We calculated the density and minimum optical phonon frequency of 13 crystals of space group P3m1 that contain sulfur with PET-MAD-S 1.6, using UPET, and collected the results in this table. The mean atomic mass isn't a calculated result. It follows directly from the formula.

| crystal | density (g/cm³) | mean atomic mass (u) | min. optical phonon at Γ (cm⁻¹) |
|---|---|---|---|
| MgZnS2 | 3.02 | 38.5 | 79.00 |
| LiInS2 | 3.38 | 46.5 | 62.30 |
| MgCdS2 | 3.47 | 50.2 | 64.83 |
| Zn3CdS4 | 4.33 | 54.6 | 38.50 |
| Zn5Cd3S8 | 4.41 | 57.5 | 22.44 |
| MgHgS2 | 4.91 | 72.3 | 49.56 |
| Zn3TeSeS | 5.12 | 72.5 | 47.57 |
| ZnPbS2 | 5.32 | 84.2 | 29.58 |
| Cd3TeSeS | 5.38 | 96.0 | 29.98 |
| Zn2Hg2SeS3 | 6.23 | 88.4 | 21.16 |
| GaAuS2 | 6.40 | 82.7 | −43.74 |
| Zn2Hg2TeSe2S | 6.66 | 106.2 | 22.48 |
| SnPb2TeS2 | 7.00 | 120.8 | 29.20 |

Crystals with a higher density tend to have a lower minimum optical phonon frequency. Cd3TeSeS and Zn5Cd3S8 go against the trend. With 5.38 g/cm³ against 4.41 g/cm³, Cd3TeSeS has the higher density, yet its minimum optical phonon frequency of 29.98 cm⁻¹ is higher than the 22.44 cm⁻¹ of Zn5Cd3S8. A further case is SnPb2TeS2 compared with Zn2Hg2SeS3. With 7.00 g/cm³ against 6.23 g/cm³, the density of SnPb2TeS2 is higher, yet its minimum optical phonon frequency is higher: 29.20 cm⁻¹ for SnPb2TeS2 and 21.16 cm⁻¹ for Zn2Hg2SeS3. The series MgZnS2 79.00 cm⁻¹, MgCdS2 64.83 cm⁻¹, MgHgS2 49.56 cm⁻¹ swaps one element for the next one down its group, and each time the minimum optical phonon frequency goes down. For the 3 crystals that contain magnesium, the mean minimum optical phonon frequency comes to 64.46 cm⁻¹. The remaining crystals average 25.95 cm⁻¹. Heads-up on the phonon frequencies: negative entries mark imaginary frequencies, which show that the structure is unstable in this form.